# Crystals of space group Cm that contain cobalt: calculated density of states near the Fermi level and lattice parameter a

Listed below are the calculated density of states near the Fermi level and lattice parameter a of 8 crystals of space group Cm that contain cobalt. The calculations were done with PBE in CP2K. The mean atomic mass is given for reference. It depends only on the formula and was not computed.

```
crystal      DOS within 0.2 eV of the Fermi level (states/eV per atom)    a (Å)  mean atomic mass (u)
Al5CoNi                                                          0.527   8.7404                 36.08
Al5CoCu                                                          0.447   8.8244                 36.77
Al4Co3                                                           0.656   8.7769                 40.68
Al5CoAg                                                          0.453   9.1590                 43.10
Al5CoIr                                                          0.448   8.7378                 55.15
Al5CoPt                                                          0.408   8.8366                 55.56
Co3RuSi2Ge2                                                      0.620  11.6223                 59.91
Co4SiGe3                                                         0.530  11.7675                 60.21
```

The lattice parameter a ranges from 8.7378 Å for Al5CoIr to 11.7675 Å for Co4SiGe3. Looking down the table, one sees that the mean atomic mass mostly follows the lattice parameter a: crystals with a larger lattice parameter a usually have a higher mean atomic mass. A comparison of Al5CoCu with Al5CoIr runs against this tendency: Al5CoCu has a larger lattice parameter a (8.8244 Å against 8.7378 Å), and yet its mean atomic mass, 36.77 u, is lower than the 55.15 u of Al5CoIr. The lattice parameter a hardly distinguishes Al4Co3 (8.7769 Å) from Al5CoPt (8.8366 Å), but the mean atomic mass does: 40.68 u against 55.56 u.